This table covers 7 crystals that contain strontium. Their mean nearest-neighbour distance, maximum zone-centre phonon frequency without LO shift and band gap come from r2SCAN+rVV10 calculations run in the unnamed plane-wave code. The mean atomic mass is not a calculated result but follows from the formula.

```
crystal	structure	mean nearest-neighbour distance (Å)	mean atomic mass (u)	max. phonon at Γ, no LO shift (cm⁻¹)	band gap (eV)
Sr2Bi2Te5	P-3m1	3.1676	136.80	139	0.000
Sr2HfPbO6	Fm-3m	2.2286	65.69	830	3.340
Sr2ZrTiO6	Fm-3m	2.1378	41.03	863	2.926
SrTiO3	cubic perovskite	2.1099	36.70	543	2.272
Sr2TiSnO6	I4/m	2.0929	43.78	815	3.654
Sr2HfGeO6	Fm-3m	2.0840	52.24	861	5.382
SrO2	I4/mmm	1.8478	39.87	935	3.413
```

The largest band gap in the table belongs to Sr2HfGeO6, at 5.382 eV, and the smallest to Sr2Bi2Te5, at 0.000 eV. Where the band gap is larger, the mean nearest-neighbour distance is usually smaller. The tendency fails for Sr2HfPbO6 and SrTiO3. Although Sr2HfPbO6 has the larger band gap, 3.340 eV against 2.272 eV, its mean nearest-neighbour distance of 2.2286 Å is larger than the 2.1099 Å of SrTiO3.